# Computed density, formation energy and mean nearest-neighbour distance for crystals that contain niobium

Calculations with r2SCAN, carried out in the unnamed code, provide the density, formation energy and mean nearest-neighbour distance of the 8 crystals that contain niobium listed below. The mean atomic mass listed in the table is obtained from the formula and not from the calculations.

| crystal | structure | density (g/cm³) | mean atomic mass (u) | formation energy (eV/atom) | mean nearest-neighbour distance (Å) |
|---|---|---|---|---|---|
| NaNbO3 | P4mm | 4.364 | 32.8 | −2.720 | 2.0281 |
| ZrHf3Nb4N8 | P-6m2 | 10.329 | 69.4 | −1.552 | 2.2227 |
| TaNbV2O10 | Pm | 4.883 | 38.3 | −2.696 | 1.7679 |
| ZrNb2C3 | P-3m1 | 7.343 | 52.2 | −0.835 | 2.2647 |
| Nb8In | I4/mmm | 8.581 | 95.3 | −0.014 | 2.8385 |
| NbMnO4 | P2/c | 5.384 | 35.3 | −2.553 | 1.9186 |
| Ta3NbC4 | Pm-3m | 12.734 | 85.5 | −0.721 | 2.2338 |
| Nb3C2 | P4/mbm | 8.290 | 60.5 | −0.287 | 2.3159 |

The highest formation energy in the table belongs to Nb8In (−0.014 eV/atom). The lowest belongs to NaNbO3 (−2.720 eV/atom). The data indicate that mean nearest-neighbour distance and formation energy tend to increase together. A larger mean nearest-neighbour distance is mostly accompanied by a higher formation energy.

One exception is NaNbO3, compared with TaNbV2O10. Although the mean nearest-neighbour distance of NaNbO3 is larger (2.0281 Å against 1.7679 Å), its formation energy (−2.720 eV/atom) is lower than that of TaNbV2O10 (−2.696 eV/atom). Averaged over the 3 crystals that contain oxygen, the formation energy is −2.656 eV/atom. For the others, the average is −0.682 eV/atom.